The table below lists the density and bulk modulus of 8 crystals that contain aluminium, all calculated with SevenNet-0 in SevenNet.

| crystal | structure | density (g/cm³) | bulk modulus (GPa) |
|---|---|---|---|
| AlGa5Sb5P | Cm | 4.9 | 44.9 |
| AlGaCu2Se4 | P-3m1 | 4.9 | 62.9 |
| Al4B4Sb2As5P | P1 | 4.4 | 82.7 |
| Al10GaInP6N6 | P1 | 3.2 | 93.8 |
| LuAlGaInO6 | Cm | 6.7 | 107.6 |
| TiTaAl2 | Pmmm | 7.1 | 143.2 |
| MnAl3Ni4 | Im-3m | 6.4 | 143.6 |
| AlN | zinc blende | 3.2 | 201.6 |

Among the crystals listed, AlN has the highest bulk modulus, at 201.6 GPa, while AlGa5Sb5P has the lowest, at 44.9 GPa. In this set of crystals, the density shows no clear dependence on the bulk modulus. The 4 crystals that contain gallium have a mean bulk modulus of 77.3 GPa, compared with 142.8 GPa for the others.